## Computed maximum zone-centre phonon frequency without LO shift, shear modulus, linear thermal expansion coefficient at 300 K and elastic constant C11 for crystals of two elements

For 14 crystals of two elements we calculated the maximum zone-centre phonon frequency without LO shift, shear modulus, linear thermal expansion coefficient at 300 K and elastic constant C11 with PET-OMAD-S, using UPET 0.3.1. The results are collected in the table below.

```
crystal,"max. phonon at Γ, no LO shift (cm⁻¹)",shear modulus (GPa),linear thermal expansion at 300 K (×10⁻⁶/K),C11 (GPa)
MoC (WC type),590,212.23,5,560.5
MgO (P4_2/mnm),591,33.87,5,115.6
WMo (P4/nmm),233,107.11,5,436.7
TaP (WC type),372,112.69,6,268.7
IrRu (P4/mmm),167,255.06,7,706.2
NbP (I4_1md),373,93.24,7,290.2
ZrIr3 (Cu3Au type),209,150.16,7,404.1
WSi2 (P6_222),408,135.96,8,409.4
La2S3 (P-3m1),234,16.57,10,84.8
SrBi3 (Cu3Au type),117,18.44,23,63.8
CaCl2 (fluorite),192,14.71,27,91.6
LiMg (WC type),312,12.06,27,43.7
MgTl (CsCl type),151,10.45,29,53.0
CaTl3 (Cu3Au type),143,15.70,30,52.0
```

Sorting by linear thermal expansion coefficient at 300 K and by elastic constant C11 gives broadly opposite orders, since crystals with a larger linear thermal expansion coefficient at 300 K tend to have a lower elastic constant C11. IrRu and MgO go against this tendency. The linear thermal expansion coefficient at 300 K of IrRu (7 ×10⁻⁶/K) is larger than that of MgO (5 ×10⁻⁶/K), yet its elastic constant C11 (706.2 GPa) is higher than the elastic constant C11 of MgO (115.6 GPa).